Calculated values of the density, volume per atom and formation energy are reported here for 14 crystals of space group P-3m1. All calculations were carried out in MACE 0.3.16 at the MACE-MPA-0 level.

```
crystal      density (g/cm³)  volume per atom (Å³)  formation energy (eV/atom)
PtIr                    21.3                 15.11                      0.0888
HfTaN2                  14.1                 11.39                     −1.1816
CoNiPd                   9.8                 12.69                      0.1028
Al6Co2CuIr3              9.8                 13.04                     −0.7178
Al3Ir2                   9.8                 15.85                     −0.7967
Hf2SnO6                  9.6                 10.98                     −2.9686
LaLuO3                   8.3                 14.55                     −3.6076
Al3RhRu2                 7.9                 13.55                     −0.8454
Zr4SeC2S                 6.5                 16.06                     −1.2892
GeSn2Te3                 6.2                 30.72                     −0.2351
Al2InN3                  5.9                  9.96                     −0.6458
La2SO2                   5.7                 19.91                     −3.2938
V2Co3Si4                 5.4                 13.44                     −0.3157
NaVS2                    3.2                 18.02                     −1.0161
```

The highest formation energy in the table is found for CoNiPd (0.1028 eV/atom), the lowest for LaLuO3 (−3.6076 eV/atom). In this set, the density and the formation energy appear to be unrelated. The mean formation energy is −3.2900 eV/atom for the 3 crystals that contain oxygen and −0.6229 eV/atom for all others.